For 8 point defects in crystals that contain antimony, the density of states near the Fermi level and change in volume per atom were calculated with r2SCAN using VASP, and the values are given below.

```
crystal,crystal structure,defect,DOS within 0.4 eV of the Fermi level (states/eV per atom),change in volume (%)
GeSb2Te4,R-3m,"Sn-doped, cell of 28 atoms",0.45,1.3
In4Sb2AsP,Cm,"25% Si, +3% biaxial strain in the (001) plane",0.17,-3.1
PtSb2,Pa-3,6.25% Bi,0.15,0.8
Ga2SbAs,R3m,"Si-doped, cell of 32 atoms",0.11,-2.1
KNi2Sb2P2,Immm,25% Al,0.32,4.2
PdSbS,P2_13,"Pb-doped, cell of 24 atoms",0.38,0.3
LaSb2As3,Amm2,"16.7% Sn, +1.5% biaxial strain in the (10-10) plane",0.40,1.6
AlB3Sb2P2,Cmm2,"Se-doped, cell of 32 atoms",0.11,2.2
```

For KNi2Sb2P2 with 25% Al a change in volume per atom of 4.2 % was obtained, the largest in the set, and for In4Sb2AsP with 25% Si one of -3.1 %, the smallest. The values show no evident connection between the change in volume per atom and the density of states near the Fermi level. The mean change in volume per atom is -1.2 % for the 3 crystals that contain arsenic and 1.8 % for all others.